Calculations with PBE+D3(BJ) in VASP 6.6.1 gave the density, volume per atom and formation energy of 15 crystals of space group Pm, which are listed in the table.

```
crystal       density (g/cm³)  volume per atom (Å³)  formation energy (eV/atom)
Nb2W2TeSe2S5              7.0                 19.63                      -0.853
NbVW2SeS7                 6.4                 17.74                      -0.947
In2Sb2Te5Se               6.6                 29.95                      -0.221
Re2Mo2Se3S5               7.4                 17.89                      -0.586
ZrHfSe6                   6.7                 22.94                      -1.060
TiPtTe2Se2                8.0                 22.74                      -0.589
Sb4SeS3I4                 5.5                 29.33                      -0.523
Ti2Ta2Se3S5               6.0                 19.60                      -1.081
ZrTi3Te2Se6               5.9                 22.73                      -1.055
Ta3WSe5S3                 8.4                 20.14                      -0.876
ZrHfS6                    4.8                 20.04                      -1.375
ZrPtP2Cl2                 5.6                 20.78                      -0.882
Ti2IBr2Cl3                3.8                 26.97                      -1.514
ZrTiSeS5                  4.0                 19.61                      -1.201
Re3MoTe8                  9.5                 24.33                      -0.037
```

Crystals with a higher formation energy mostly had a higher density as well. Against this, Sb4SeS3I4 had a higher formation energy than ZrHfSe6 (-0.523 eV/atom and -1.060 eV/atom), while its density was lower (5.5 g/cm³ and 6.7 g/cm³). The highest formation energy in the table belonged to Re3MoTe8 (-0.037 eV/atom), the lowest to Ti2IBr2Cl3 (-1.514 eV/atom). Ta3WSe5S3 and ZrPtP2Cl2 had nearly the same formation energy (-0.876 eV/atom and -0.882 eV/atom) but clearly different densities (8.4 g/cm³ and 5.6 g/cm³). For the 5 entries that contain tellurium, the mean formation energy came to -0.551 eV/atom. For the others it came to -1.004 eV/atom.